Scope: 8 crystals that contain oxygen. Quantities: maximum atomic spin moment and effective electron mass. Method: r2SCAN, run in VASP 6.6.1. The column for mean atomic mass follows directly from each formula and involves no calculation of the crystal.

| crystal | structure | mean atomic mass (u) | max. spin moment of an atom (μB) | electron mass (mₑ) |
|---|---|---|---|---|
| NaMnPO4 | Pnma | 25 | 4.6 | 0.464 |
| MgCo3O4 | Amm2 | 33 | 2.6 | 0.285 |
| Ca2YRuO6 | C2/m | 37 | 2.1 | 0.947 |
| Ba2GaOsO6 | Fm-3m | 63 | 2.0 | 1.197 |
| Sr2NiMoO6 | I4/m | 43 | 1.7 | 1.203 |
| Ni3TeO6 | R3 | 40 | 1.7 | 0.395 |
| Mg3NiO4 | Pm-3m | 24 | 1.5 | 1.431 |
| MgVO3 | Cmcm | 25 | 1.0 | 2.337 |

The effective electron mass and the maximum atomic spin moment tend to move in opposite directions. Where the effective electron mass is larger, the maximum atomic spin moment is mostly smaller. The tendency does not hold for Ca2YRuO6 and Ni3TeO6. Although Ca2YRuO6 has the larger effective electron mass, 0.947 mₑ against 0.395 mₑ, its maximum atomic spin moment of 2.1 μB is larger than the 1.7 μB of Ni3TeO6. Of all entries, NaMnPO4 has the largest maximum atomic spin moment (4.6 μB). The smallest belongs to MgVO3 (1.0 μB).